Below are 11 crystals of space group Ama2 that contain oxygen. The lattice parameter b and formation energy in the table come from PBEsol calculations run in VASP 6.6.1. The calculations do not settle whether each of these crystals can be made. Some are paper structures only.

| crystal | b (Å) | formation energy (eV/atom) |
|---|---|---|
| SiO2 | 8.8602 | -2.89 |
| GaCd2AgO4 | 6.8173 | -1.08 |
| La2YNbO7 | 7.4309 | -3.44 |
| Fe2PbO4 | 9.3828 | -1.10 |
| SrTaNO2 | 8.1472 | -2.53 |
| In2PbO4 | 10.1543 | -1.34 |
| Al2PbO4 | 9.2106 | -2.54 |
| CaCO3 | 6.3792 | -2.32 |
| Ga2SnO4 | 9.4872 | -1.74 |
| Lu2ScTaO7 | 10.1587 | -3.43 |
| Ga2PbO4 | 9.3678 | -1.73 |

In this table the lattice parameter b and the formation energy show no clear relation. For Al2PbO4 9.2106 Å, Ga2PbO4 9.3678 Å, In2PbO4 10.1543 Å, where only one element moves down the group, the lattice parameter b goes up each time. Of these crystals, 4 contain lead. Their mean lattice parameter b is 9.5289 Å, while the others have a mean of 8.1830 Å. The extremes of the lattice parameter b are Lu2ScTaO7 at 10.1587 Å and CaCO3 at 6.3792 Å.